Band gaps of crystals of space group P-3m1

I calculated the band gaps of 7 crystals of space group P-3m1 with PBE. The program used was FLEUR. The results are collected in the table. The structures used here come from an earlier relaxation with PBE+D3(BJ). Unlike the other values, the mean atomic mass is not a result of the calculations. It is taken from the formula.

```
crystal,mean atomic mass (u),band gap (eV)
BiSe,144.0,0.000
TiTaTe4,123.2,0.000
HfSnTe4,134.6,0.000
HfSnSe4,102.2,0.277
MoSeS,69.0,0.555
HfSnS4,70.9,0.891
HfSnO4,60.2,2.215
```

Most crystals with a larger band gap show a lower mean atomic mass. This does not have to hold for every pair. One exception can be seen when HfSnS4 is compared with MoSeS. HfSnS4 has the larger band gap, 0.891 eV against 0.555 eV. But its mean atomic mass is higher, 70.9 u against 69.0 u. The crystals HfSnO4 2.215 eV, HfSnS4 0.891 eV, HfSnSe4 0.277 eV, HfSnTe4 0.000 eV differ in only one element. This element moves down the group, and the band gap decreases each time.